**Table of substitution energy, change in volume per atom, distance to the site's neighbours and maximum gap near the Fermi level for point defects in crystals that contain sulfur**

For 10 point defects in crystals that contain sulfur, the table gives the substitution energy, change in volume per atom, distance to the site's neighbours and maximum gap near the Fermi level as calculated with PBEsol in the unnamed plane-wave code.

| crystal | crystal structure | defect | substitution energy (eV) | change in volume (%) | mean distance to neighbours (Å) | max. gap near the Fermi level (eV) |
|---|---|---|---|---|---|---|
| PbSbS2Br | C2/m | Cl-doped, cell of 30 atoms | -0.2 | 1.8 | 2.957 | 0.97 |
| Sc2S3 | Fddd | Bi-doped, cell of 40 atoms | 3.7 | 1.4 | 2.953 | 0.24 |
| Mg2SeS | R3m | Br-doped, cell of 32 atoms | 1.5 | 1.6 | 2.749 | 2.31 |
| CuInS2 | P-4m2 | Pb-doped, cell of 32 atoms | 1.3 | 1.6 | 2.697 | 0.46 |
| Y2CdS4 | spinel | Tl-doped, cell of 28 atoms | 1.1 | 1.5 | 2.662 | 0.22 |
| SrAlGaS4 | P4/nbm | Sn-doped, cell of 28 atoms | 3.3 | 1.3 | 2.542 | 2.01 |
| Zn2CdHgSe2S2 | Pm | Li-doped, cell of 32 atoms | -1.2 | -2.2 | 2.417 | 0.71 |
| Cu2ZnSnS4 | I-42m | Hf-doped, cell of 32 atoms | -2.5 | -0.3 | 2.403 | 0.26 |
| CdCu2SiS4 | Pmn2_1 | Ge-doped, cell of 32 atoms | 0.9 | 0.9 | 2.248 | 0.88 |
| AgCSN | C2/c | B-doped, cell of 32 atoms | 0.4 | -1.6 | 1.273 | 2.19 |

Sorting by maximum gap near the Fermi level does not bring the distance to the site's neighbours into any recognisable order for this set.